**Maximum zone-centre phonon frequency without LO shift, density and lattice parameter a of crystals of space group P3m1 that contain hydrogen**

This entry collects maximum zone-centre phonon frequency without LO shift, density and lattice parameter a of 9 crystals of space group P3m1 that contain hydrogen. We calculated everything with PET-MAD-S 1.6, using UPET 0.3.1.

| crystal | max. phonon at Γ, no LO shift (cm⁻¹) | density (g/cm³) | a (Å) |
|---|---|---|---|
| ZnAg2SnH8 | 1911.99 | 3.907 | 4.70 |
| ZnAg2GeH8 | 2029.84 | 3.671 | 4.61 |
| KAgB2H8 | 2530.00 | 1.839 | 4.49 |
| BaAlGeH | 1313.47 | 4.591 | 4.35 |
| BaAlSiH | 1293.69 | 3.796 | 4.31 |
| LiAgB2H8 | 2602.20 | 2.006 | 4.30 |
| SrAlGeH | 1276.66 | 4.028 | 4.25 |
| CuAgB2H8 | 2474.90 | 2.963 | 4.12 |
| LiCuHBr | 1006.11 | 4.185 | 3.42 |

LiAgB2H8 comes out with the highest maximum zone-centre phonon frequency without LO shift, 2602.20 cm⁻¹. The lowest maximum zone-centre phonon frequency without LO shift belongs to LiCuHBr, at 1006.11 cm⁻¹. In most cases the crystal with the higher density has the lower maximum zone-centre phonon frequency without LO shift. Not every pair follows it. For BaAlGeH the density is 4.591 g/cm³ and for SrAlGeH it is 4.028 g/cm³, but the maximum zone-centre phonon frequency without LO shift of BaAlGeH (1313.47 cm⁻¹) is higher than that of SrAlGeH (1276.66 cm⁻¹).